Density of states near the Fermi level and work function in a set of films with (010) faces

The density of states near the Fermi level and work function tabulated here were calculated for 10 films with (010) faces. The calculations used r2SCAN+rVV10 and were run in VASP. The geometries used here are not relaxed with the same method as the properties. They come from an earlier relaxation with r2SCAN.

```
crystal	crystal structure	film	DOS within 0.2 eV of the Fermi level (states/eV per atom)	work function (eV)
HfTiCrN3(010)	Imm2	8.6 Å	0.2	2.86
YAl3Ni(010)	Pnma	8.0 Å	0.5	4.15
CoNiSi2(010)	Pmc2_1	17.3 Å	0.4	4.21
VWSi4(010)	Cmmm	11.7 Å	0.5	4.48
NbW(010)	Cmme	4.5 Å	1.2	4.62
CoPtSiGe(010)	Pmc2_1	6.0 Å	0.5	4.65
NiSi(010)	Pmmn	4.9 Å	0.5	4.71
NiGe(010)	Pnma	6.9 Å	0.5	4.73
MoP2(010)	Cmc2_1	22.3 Å	0.2	4.90
RuWO4(010)	Cmmm	10.3 Å	0.4	5.16
```

At 5.16 eV, the work function of RuWO4(010) exceeds that of every other entry, and at 2.86 eV, the work function of HfTiCrN3(010) is below all the rest. No clear relationship between the density of states near the Fermi level and the work function emerges from this table.